Here we look at 20 crystals that contain tin. For each of them the table gives the band gap and volume per atom, calculated with PBE+U in VASP.

```
crystal            structure  band gap (eV)  volume per atom (Å³)
BaHf2SnO6             P4/mmm          3.145                 14.49
ZnSnO2                 P-4m2          0.000                 15.38
HfSnO3      cubic perovskite          1.796                 14.17
SnPbO3      cubic perovskite          1.002                 14.05
Sn3Te2S                P-3m1          0.000                 29.93
TiSnPb2O6             P4/mmm          2.140                 13.35
Sr2TiSnO6              Fm-3m          2.975                 13.24
Sn2TeS                P4/mmm          0.000                 29.21
Hf3SnO8                Pm-3m          0.501                 11.02
BaAl2SnO6                R32          0.308                 11.37
Zn2SiSnO6                 R3          2.483                 10.34
SrSn2PbO6               Pmm2          0.904                 14.11
MnSnO3                   R-3          1.183                 12.53
TiSnO3      cubic perovskite          1.502                 12.48
ZrSnO3      cubic perovskite          1.781                 14.53
SnO2                P4_2/nmc          0.736                 11.91
SnSiO4                Pmn2_1          1.709                 10.23
BaSrTiSnO6             F-43m          2.738                 13.65
BaTi2SnO6             P4/mmm          2.019                 13.01
SnO2                  P6_222          1.818                 23.26
```

- The series TiSnO3 1.502 eV, ZrSnO3 1.781 eV, HfSnO3 1.796 eV differs in a single element, taken further down the same group each time. Along it the band gap grows at every step.
- The band gap and the volume per atom seem to vary independently of each other in this table.
- HfSnO3 and SnO2 (P6_222) have nearly the same band gap (1.796 eV and 1.818 eV), but clearly different volumes per atom: 14.17 Å³ and 23.26 Å³.